Crystals of two elements: bulk modulus, volume per atom, minimum optical phonon frequency and longitudinal speed of sound

Below are the bulk modulus, volume per atom, minimum optical phonon frequency and longitudinal speed of sound of 15 crystals of two elements. All values were calculated with PBEsol using the unnamed plane-wave code.

```
crystal     structure  bulk modulus (GPa)  volume per atom (Å³)  min. optical phonon at Γ (cm⁻¹)  longitudinal speed of sound (km/s)
Th2Al          I4/mcm               73.53                  27.0                             71.4                                3.37
ThAu             Cmcm              102.32                  25.1                             58.4                                3.10
PdTe2            Pa-3               90.79                  23.7                             60.0                                3.92
Cd2Si    antifluorite               63.19                  21.5                            103.0                                3.64
NbMo2          P4/mmm              247.03                  16.0                             96.1                                6.21
TiMo6            C2/m              253.29                  15.3                            122.2                                6.38
VW3              Cmmm              290.38                  15.0                             98.8                                5.26
W3Ge4          I4/mmm              208.58                  15.0                            108.6                                5.55
RhW            P4/mmm              322.26                  14.4                            142.3                                5.78
CuAg             Pmmn              136.33                  14.2                             74.2                                4.27
V5Au             Cmmm              202.85                  13.5                            115.8                                5.75
CuIr             Pmmn              245.71                  13.0                            100.3                                4.77
NiRu           P4/mmm              287.18                  11.9                            185.1                                6.47
CuO          wurtzite              151.35                  11.0                             73.0                                5.46
HfO2         fluorite              264.53                  10.7                            236.4                                6.20
```

The minimum optical phonon frequency ranges from 58.4 cm⁻¹ for ThAu up to 236.4 cm⁻¹ for HfO2. Where the minimum optical phonon frequency is higher, the longitudinal speed of sound is usually higher too. A case that breaks the pattern is Cd2Si next to CuO. Its minimum optical phonon frequency is higher, 103.0 cm⁻¹ compared with 73.0 cm⁻¹, and still its longitudinal speed of sound is lower, 3.64 km/s compared with 5.46 km/s.